# Values of formation energy, density and mean nearest-neighbour distance across crystals that contain lithium

We ran r2SCAN calculations in GPAW on 11 crystals that contain lithium and collected their formation energy, density and mean nearest-neighbour distance in the table below.

| crystal | structure | formation energy (eV/atom) | density (g/cm³) | mean nearest-neighbour distance (Å) |
|---|---|---|---|---|
| Li2BrCl | P3m1 | -1.941 | 2.339 | 2.415 |
| Li2Pb5 | P4/mbm | -0.173 | 9.293 | 3.143 |
| Li7Cu2N3 | R-3m | -0.367 | 2.773 | 1.983 |
| LiGa2Ag | P2/m | -0.152 | 6.559 | 2.755 |
| LiIn2Ge | F-43m | 0.011 | 5.875 | 3.050 |
| Li2BiSbS4 | Pmma | -0.763 | 4.713 | 2.674 |
| LiSe | P6_3/mmc | -1.007 | 3.641 | 2.589 |
| LiS | P6_3/mmc | -1.084 | 1.957 | 2.374 |
| LiAl2AgTe4 | I-4 | -0.649 | 4.640 | 2.668 |
| LiMg2Ge | F-43m | -0.105 | 2.843 | 2.897 |
| LiAlSi | half-Heusler | -0.254 | 1.979 | 2.566 |

- On the whole, the density goes up as the mean nearest-neighbour distance goes up. Expect some exceptions.
- For LiMg2Ge and Li2BiSbS4 the rule breaks down. The mean nearest-neighbour distance is 2.897 Å for LiMg2Ge and 2.674 Å for Li2BiSbS4, while the density is 2.843 g/cm³ for LiMg2Ge and 4.713 g/cm³ for Li2BiSbS4, so the density of LiMg2Ge is lower.
- The highest density belongs to Li2Pb5, with 9.293 g/cm³, and the lowest density to LiS, with 1.957 g/cm³.